The table contains 9 crystals that contain iron. For each crystal it shows the formation energy and volume per atom, calculated with SevenNet-l3i5 in SevenNet.

| crystal | structure | formation energy (eV/atom) | volume per atom (Å³) |
|---|---|---|---|
| Sc6FeTe2 | P-62m | -0.649 | 21.80 |
| Fe3NiAs4 | Pm | -0.288 | 13.48 |
| FePtP | P-62m | -0.275 | 13.98 |
| ZnAlFe2Co4 | P4/nmm | -0.260 | 11.76 |
| VFe3N | Pm-3m | -0.183 | 10.16 |
| Fe6CoPt | P4/mmm | -0.168 | 12.11 |
| Fe3Pt | Cu3Au type | -0.153 | 13.07 |
| Fe2CoNi2 | P4/m | -0.091 | 11.09 |
| MnFe2Ni9 | P4/mmm | -0.081 | 11.11 |

The formation energy is highest for MnFe2Ni9, at -0.081 eV/atom, and lowest for Sc6FeTe2, at -0.649 eV/atom. The formation energy and the volume per atom tend to move in opposite directions: a higher formation energy usually goes with a smaller volume per atom. The tendency does not hold for Fe3Pt and ZnAlFe2Co4. For Fe3Pt, the formation energy is -0.153 eV/atom and the volume per atom is 13.07 Å³. For ZnAlFe2Co4, they are -0.260 eV/atom and 11.76 Å³. So Fe3Pt has the higher formation energy but the larger volume per atom.